**Density of states near the Fermi level and mean nearest-neighbour distance for a set of crystals that contain oxygen**

The table below lists the density of states near the Fermi level and mean nearest-neighbour distance of 6 crystals that contain oxygen, calculated with LDA in the unnamed code.

| crystal | structure | DOS within 0.2 eV of the Fermi level (states/eV per atom) | mean nearest-neighbour distance (Å) |
|---|---|---|---|
| Ba2ScTiO6 | Fm-3m | 0.691 | 2.137 |
| BaNbO3 | cubic perovskite | 0.236 | 2.188 |
| Ba2ScSnO6 | Fm-3m | 0.791 | 2.213 |
| Ba2ScHfO6 | Fm-3m | 0.751 | 2.224 |
| Ba2ScZrO6 | Fm-3m | 0.741 | 2.234 |
| BaPbO3 | R3m | 0.232 | 2.293 |

The highest density of states near the Fermi level in the table belongs to Ba2ScSnO6, at 0.791 states/eV per atom. The lowest belongs to BaPbO3, at 0.232 states/eV per atom. No clear relation between the density of states near the Fermi level and the mean nearest-neighbour distance is apparent in this table.